Below are 11 single layers. For each one, PySCF calculations at the PW91 level give the electron affinity and ionisation energy shown. You start from structures that were already relaxed with PBEsol.

| crystal | electron affinity (eV) | ionisation energy (eV) |
|---|---|---|
| CrSnTe3 | 4.700 | 4.9 |
| CuBrCl | 5.752 | 6.6 |
| BiSbTe2S | 4.354 | 5.2 |
| CrGeTe3 | 4.645 | 5.0 |
| HgBiSe2S | 4.614 | 5.3 |
| HgPSe2S | 4.453 | 5.9 |
| SrIBr | 2.414 | 7.1 |
| WMoSe4 | 3.578 | 5.2 |
| ZrHfO4 | 3.663 | 8.2 |
| WMoTe4 | 3.612 | 4.8 |
| CuCl2 | 5.885 | 7.0 |

CuCl2 has the largest electron affinity in the table, 5.885 eV, and SrIBr has the smallest, 2.414 eV. If you sort by ionisation energy, the electron affinities come out with no clear pattern.